This section reports calculated values of the minimum optical phonon frequency, Poisson's ratio, elastic constant C12 and elastic constant C13 for 17 crystals that contain sulfur. All calculations were carried out in UPET 0.3.1 at the PET-OMAD-S level.

\begin{tabular}{lrrrrr}
\hline
crystal & structure & min. optical phonon at Γ (cm⁻¹) & Poisson's ratio & C12 (GPa) & C13 (GPa) \\
\hline
AuSbS2 & R-3m & 82 & 0.4450 & 92 & 71.50 \\
ZnAg2SnS4 & I-42m & 51 & 0.3603 & 55 & 57.24 \\
Zn2CdSe2S & I-4m2 & 48 & 0.3283 & 32 & 52.48 \\
CdPb2S3 & P-3m1 & 47 & 0.3337 & 47 & 50.47 \\
GaInS3 & P6\_3/mmc & -142 & 0.3520 & 79 & 47.37 \\
ZnHgS2 & P3m1 & 40 & 0.3473 & 50 & 46.77 \\
CdZnS2 & P3m1 & 54 & 0.3422 & 51 & 46.12 \\
Zn2TeS & P-4m2 & 68 & 0.2906 & 24 & 44.80 \\
MgS & wurtzite & 80 & 0.3733 & 48 & 44.48 \\
In3CuSb2S2 & P-4m2 & 29 & 0.3363 & 33 & 43.43 \\
Li2CuPS4 & I-4 & 83 & 0.3296 & 32 & 42.09 \\
Cd2SeS & P3m1 & 36 & 0.3720 & 47 & 40.00 \\
Cd4Hg2Se5S & P3m1 & 18 & 0.3760 & 45 & 38.23 \\
Y2CdS4 & I-42d & 16 & 0.2446 & 9 & 33.94 \\
MgZn3Te2S2 & P3m1 & 35 & 0.3169 & 43 & 33.79 \\
CaMoS4 & I4\_1/a & 37 & 0.3429 & 33 & 32.34 \\
MgPb2SeS2 & I4/mmm & 33 & 0.3548 & 52 & 19.90 \\
\hline
\end{tabular}

The highest Poisson's ratio in the table belongs to AuSbS2 (0.4450), whereas the lowest Poisson's ratio is found for Y2CdS4 (0.2446). The data suggest that Poisson's ratio and elastic constant C12 are linked, in the sense that a higher elastic constant C12 is mostly found together with a higher Poisson's ratio.

The trend does not hold for all pairs. The Poisson's ratio of Cd4Hg2Se5S is higher than that of GaInS3 (0.3760 against 0.3520), but its elastic constant C12 is lower (45 GPa against 79 GPa). The comparison between Cd2SeS and CdZnS2 yields an additional exception, since Cd2SeS combines the higher Poisson's ratio (0.3720 versus 0.3422) with an elastic constant C12 that is lower than that of CdZnS2 (47 GPa versus 51 GPa).

The phonon frequencies are listed in the table, where imaginary values are reported as negative numbers. Any such value implies that the structure is unstable in this configuration.